The band gap, electron affinity and ionisation energy of single layers

The table below lists the band gap, electron affinity and ionisation energy of 9 single layers, calculated with SCAN in VASP. The crystal structures used in these calculations had previously been relaxed with PBEsol.

```
crystal,band gap (eV),electron affinity (eV),ionisation energy (eV)
HfSnS4,0.62,6.24,6.86
ZrPtS4,1.08,5.12,6.21
BiSbS3,0.84,5.17,6.02
BiSbSe3,0.76,4.95,5.71
GaIn5Te6,1.80,3.78,5.58
AlP,2.78,2.78,5.56
AlBP2,1.93,3.53,5.46
BiSbTe3,0.86,4.36,5.22
BSb,0.43,4.17,4.59
```

Crystals with a larger electron affinity tend to have a higher ionisation energy as well, although the relation is not strict. BSb departs from this tendency: its electron affinity is larger than that of AlP (4.17 eV against 2.78 eV), yet its ionisation energy is lower (4.59 eV against 5.56 eV). A further exception is found for BiSbTe3 and GaIn5Te6. Although BiSbTe3 has the larger electron affinity (4.36 eV against 3.78 eV), its ionisation energy of 5.22 eV is lower than that of GaIn5Te6, which is 5.58 eV. Of the crystals in the table, HfSnS4 has the highest ionisation energy (6.86 eV) and BSb the lowest (4.59 eV).